### Crystals of space group P3m1: mean nearest-neighbour distance and Fermi velocity

We calculated the mean nearest-neighbour distance and Fermi velocity of 16 crystals of space group P3m1. The method was PW91, and the program was GPAW 26.7.0.

| crystal | mean nearest-neighbour distance (Å) | mean Fermi velocity (×10⁵ m/s) |
|---|---|---|
| CuAuSnBi | 2.7422 | 7.96 |
| Cr2SeS | 2.4140 | 2.87 |
| Ni2SeS | 2.2122 | 3.57 |
| AlCuAg | 2.6336 | 9.49 |
| NbWMo | 2.7698 | 7.71 |
| InCuAuSb | 2.7161 | 9.64 |
| HfNbCN | 2.2384 | 4.65 |
| ZrHfCN | 2.3051 | 5.09 |
| AuPdSnSb | 2.7984 | 8.49 |
| AgPdSnSb | 2.7786 | 8.15 |
| CuAgPt | 2.6821 | 8.25 |
| InAgAuSb | 2.8464 | 9.11 |
| HfTaCN | 2.2366 | 4.83 |
| GaAuAsP | 2.4321 | 5.33 |
| Mn2SeS | 2.4653 | 1.53 |
| InAuPdSb | 2.7887 | 8.24 |

Sorting by Fermi velocity roughly sorts the crystals by mean nearest-neighbour distance as well. Where the Fermi velocity is higher, the mean nearest-neighbour distance is usually larger. The trend does not hold for AlCuAg and AgPdSnSb. AlCuAg has a higher Fermi velocity than AgPdSnSb (9.49 ×10⁵ m/s and 8.15 ×10⁵ m/s). Its mean nearest-neighbour distance of 2.6336 Å is still smaller than the 2.7786 Å of AgPdSnSb. InCuAuSb and InAuPdSb form another exception. The Fermi velocity of InCuAuSb (9.64 ×10⁵ m/s) is higher than that of InAuPdSb (8.24 ×10⁵ m/s). The mean nearest-neighbour distance of InCuAuSb (2.7161 Å) is, however, smaller than that of InAuPdSb (2.7887 Å). Splitting the table helps here. The 3 crystals that contain selenium average 2.66 ×10⁵ m/s in Fermi velocity, and the rest average 7.46 ×10⁵ m/s. The Fermi velocity of InCuAuSb is the highest in this set, at 9.64 ×10⁵ m/s. At the other end, Mn2SeS has a Fermi velocity of 1.53 ×10⁵ m/s.